This table holds the mean nearest-neighbour distance and surface energy of 20 films with (11-20) faces. The numbers come from PET-MAD-S 1.6+D3(BJ) calculations run in UPET 0.3.1.

```
crystal            crystal structure   film  mean nearest-neighbour distance (Å)  surface energy (J/m²)
CdSiN2(11-20)                    R3m  6.3 Å                                 1.80                   0.75
TiSiC2(11-20)                    R3m  6.3 Å                                 1.87                   2.37
Al2PN(11-20)                    P3m1  5.2 Å                                 1.95                   0.97
YAlN2(11-20)                    R-3m  6.4 Å                                 1.97                   1.94
AlBSbAs(11-20)                   R3m  7.8 Å                                 2.19                   1.04
Zn3Se2S(11-20)                  P3m1  4.0 Å                                 2.31                   0.51
AlGa4P5(11-20)                   R3m  5.8 Å                                 2.32                   1.12
AlGaIn2P4(11-20)                P3m1  8.1 Å                                 2.39                   0.82
Ga5SbAs2P2(11-20)                R3m  8.1 Å                                 2.39                   0.79
CaGa2P2(11-20)              P6_3/mmc  5.8 Å                                 2.40                   1.17
Zn4CdSe5(11-20)                  R3m  6.1 Å                                 2.42                   0.57
Al2SbP(11-20)                    R3m  8.2 Å                                 2.42                   0.77
AlInSbAs(11-20)                 P3m1  4.3 Å                                 2.50                   0.59
Cd2SeS(11-20)                   P3m1  6.4 Å                                 2.51                   0.51
In5As2P3(11-20)                  R3m  4.2 Å                                 2.52                   0.66
GaIn2SbAs2(11-20)               P3m1  4.4 Å                                 2.54                   0.59
AlGa2InSb4(11-20)               P3m1  8.8 Å                                 2.65                   0.61
ZnCd2Te3(11-20)                 P3m1  6.8 Å                                 2.69                   0.42
HgCdTe2(11-20)                   R3m  9.4 Å                                 2.78                   0.34
BiSb(11-20)                      R3m  8.8 Å                                 2.96                   0.50
```

The mean nearest-neighbour distance is largest for BiSb(11-20) (2.96 Å) and smallest for CdSiN2(11-20) (1.80 Å). Compare the surface energy and mean nearest-neighbour distance columns. Mostly, where the surface energy is higher, the mean nearest-neighbour distance is smaller. The trend is not strict. For CaGa2P2(11-20) the surface energy is 1.17 J/m², for CdSiN2(11-20) it is 0.75 J/m². So CaGa2P2(11-20) has the higher surface energy. But the mean nearest-neighbour distance of CaGa2P2(11-20) (2.40 Å) is larger than that of CdSiN2(11-20) (1.80 Å).